# Volume per atom and lattice parameter c across crystals of space group Amm2

Using LAMMPS 22 Jul 2025 and Stillinger-Weber, the volume per atom and lattice parameter c were calculated for 9 crystals of space group Amm2, as listed in the table below.

```
crystal       volume per atom (Å³)  c (Å)
Zn4TeS3                       22.2  11.21
ZnHg3S4                       23.7  11.52
Zn4Te2SeS                     24.9  11.77
Zn2Cd2TeSeS2                  25.1  11.73
Cd4SeS3                       25.5  11.78
ZnHg3Se4                      26.7  12.00
Cd3HgTeSeS2                   27.7  12.21
Cd7HgTe2Se6                   29.2  12.34
ZnHg3Te4                      32.3  12.77
```

The volume per atom ranges from 22.2 Å³ for Zn4TeS3 up to 32.3 Å³ for ZnHg3Te4. As a rule, the volume per atom and the lattice parameter c go up together here, though not in every case. Zn2Cd2TeSeS2 and Zn4Te2SeS go against this: Zn2Cd2TeSeS2 has a volume per atom of 25.1 Å³ and Zn4Te2SeS one of 24.9 Å³, but the lattice parameter c is 11.73 Å for Zn2Cd2TeSeS2 and 11.77 Å for Zn4Te2SeS, so that of Zn2Cd2TeSeS2 is smaller.